Crystals that contain indium: calculated density and volume per atom

Below are calculated values of the density and volume per atom for 12 crystals that contain indium. The method is PBE+D3(BJ), and the program is GPAW 26.7.0. The mean atomic mass depends only on the formula, not on the calculations.

\begin{tabular}{lrrr}
\hline
crystal & density (g/cm³) & volume per atom (Å³) & mean atomic mass (u) \\
\hline
Al2InP3 (P3m1) & 3.30 & 21.92 & 43.6 \\
InSbTe2S (R3m) & 6.19 & 28.10 & 104.8 \\
InTlS3 (R3m) & 6.17 & 22.34 & 83.1 \\
In4TeSe2S (P3m1) & 5.42 & 29.55 & 97.1 \\
InAuTeS (R3m) & 7.00 & 27.94 & 117.9 \\
Zn3In2S6 (P3m1) & 4.38 & 21.30 & 56.2 \\
InAuCl4 (C2/m) & 4.89 & 25.69 & 75.6 \\
Ga2In2Se3S (P3m1) & 5.09 & 26.04 & 79.8 \\
AlInO3 (R32) & 5.88 & 10.72 & 38.0 \\
GaInSeS (P-6m2) & 4.85 & 25.31 & 73.9 \\
GaIn3S4 (P3m1) & 4.51 & 24.97 & 67.8 \\
Cs2InAgBr6 (Fm-3m) & 4.77 & 33.68 & 96.8 \\
\hline
\end{tabular}

As a tendency, the mean atomic mass is higher in crystals whose volume per atom is larger. This does not hold for every pair. Cs2InAgBr6 and InAuTeS go against this tendency. The volume per atom of Cs2InAgBr6 is larger, 33.68 Å³ against 27.94 Å³. Yet its mean atomic mass is lower, 96.8 u against 117.9 u. InAuCl4 and InTlS3 also depart from the trend. With 25.69 Å³, InAuCl4 has a larger volume per atom than InTlS3, which has 22.34 Å³. The mean atomic mass of InAuCl4 (75.6 u) is still lower than the mean atomic mass of InTlS3 (83.1 u).